## Crystals that contain nitrogen: effective hole mass and volume per atom

Listed here are 20 crystals that contain nitrogen together with their effective hole mass and volume per atom. The values come from r2SCAN+rVV10 calculations run in VASP.

| crystal | structure | hole mass (mₑ) | volume per atom (Å³) |
|---|---|---|---|
| NaCNO | R3m | 2.2 | 13.38 |
| B3SbN2 | R32 | 1.5 | 14.56 |
| InB2N3 | Fmm2 | 1.1 | 10.80 |
| B3AsN2 | R32 | 1.0 | 13.22 |
| B3PN2 | R32 | 0.9 | 12.50 |
| YScAlInN4 | P2/m | 0.8 | 11.65 |
| In5BN6 | R3 | 0.7 | 13.35 |
| Al5BN6 | R3 | 0.7 | 9.54 |
| ScGa2BN4 | P3m1 | 0.7 | 9.93 |
| LaHfNO2 | Pmma | 0.6 | 13.91 |
| ScBN2 | Pmma | 0.6 | 10.02 |
| AlGa5N6 | R3 | 0.5 | 11.19 |
| Y6ScInN8 | P2/m | 0.5 | 13.92 |
| ScAlN2 | R-3m | 0.5 | 9.81 |
| B6AsN5 | R32 | 0.4 | 10.56 |
| Au4BrN | P-43m | 0.4 | 22.43 |
| AlB2PN2 | I-4m2 | 0.4 | 9.32 |
| GaBAsN | Amm2 | 0.3 | 16.35 |
| LuMgNO | P4/mmm | 0.3 | 11.84 |
| GaIn2N3 | Cmcm | 0.2 | 13.47 |

The effective hole mass ranges from 0.2 mₑ for GaIn2N3 to 2.2 mₑ for NaCNO. There is no clear connection between the effective hole mass and the volume per atom of these crystals. Along the group series B3PN2 0.9 mₑ, B3AsN2 1.0 mₑ, B3SbN2 1.5 mₑ, the effective hole mass increases without a break.